We calculated effective hole mass, band gap and volume per atom for 8 crystals of three elements. All values come from MS2 calculations carried out in VASP 6.6.1.

| crystal | hole mass (mₑ) | band gap (eV) | volume per atom (Å³) |
|---|---|---|---|
| Rb2CdI4 (I4/mmm) | 0.572 | 1.92 | 45.959 |
| Cs2HI (P4/mbm) | 3.650 | 3.39 | 43.146 |
| In3I2Br (P-6m2) | 0.223 | 0.84 | 39.129 |
| CdPbS2 (P-4m2) | 0.830 | 1.36 | 30.174 |
| MgHgSe2 (P6_3mc) | 0.171 | 0.50 | 27.656 |
| CdZnS2 (P-4m2) | 0.368 | 1.79 | 22.319 |
| Mg2GeO4 (spinel) | 0.880 | 3.45 | 10.110 |
| MgWN2 (P6_3/mmc) | 0.380 | 1.20 | 9.593 |

As a rule, though not without exceptions, the band gap is larger for crystals whose effective hole mass is larger. A departure from this pattern is seen for Cs2HI and Mg2GeO4. Their effective hole masses are 3.650 mₑ and 0.880 mₑ, so Cs2HI has the larger effective hole mass, but the band gaps are 3.39 eV and 3.45 eV, so the band gap of Cs2HI is smaller. The band gap ranges from 0.50 eV for MgHgSe2 to 3.45 eV for Mg2GeO4.